**Calculated Poisson's ratio, lattice parameter a, elastic constant C13 and formation energy of crystals of space group P3m1 that contain carbon**

The table below gives the Poisson's ratio, lattice parameter a, elastic constant C13 and formation energy of 13 crystals of space group P3m1 that contain carbon, which I calculated with PET-OMat-S in UPET.

| crystal | Poisson's ratio | a (Å) | C13 (GPa) | formation energy (eV/atom) |
|---|---|---|---|---|
| TaW2CN2 | 0.2667 | 2.92 | 196 | -0.483 |
| NbMo2CN2 | 0.2588 | 2.93 | 183 | -0.533 |
| Ta4WCN4 | 0.2544 | 2.96 | 183 | -0.858 |
| TaWC | 0.2970 | 3.09 | 196 | -0.361 |
| ZrNb3C2N2 | 0.2860 | 3.10 | 165 | -0.910 |
| Nb4V2C3N3 | 0.3179 | 3.11 | 192 | -0.714 |
| VMoSi2C4 | 0.3188 | 3.12 | 135 | 0.071 |
| TaNbWC3 | 0.2853 | 3.15 | 246 | -0.306 |
| Zr2NbCN2 | 0.2608 | 3.25 | 171 | -1.346 |
| TaGeC2 | 0.3171 | 3.31 | 119 | 0.226 |
| Si4GeSn2C5 | 0.2593 | 3.36 | 77 | 0.354 |
| VInSnC | 0.3920 | 3.52 | 61 | 0.677 |
| Si5Ge5C2 | 0.2425 | 3.70 | 48 | 0.387 |

Of all entries, TaNbWC3 shows the highest elastic constant C13 (246 GPa) and Si5Ge5C2 the lowest (48 GPa). As a rule, a larger lattice parameter a goes with a lower elastic constant C13 here, with some exceptions. The tendency does not hold for TaNbWC3 and NbMo2CN2. Although TaNbWC3 has the larger lattice parameter a, 3.15 Å compared with 2.93 Å, its elastic constant C13 of 246 GPa is higher than the 183 GPa of NbMo2CN2. I find a mean elastic constant C13 of 81 GPa for the 3 crystals that contain germanium and of 173 GPa for the remainder.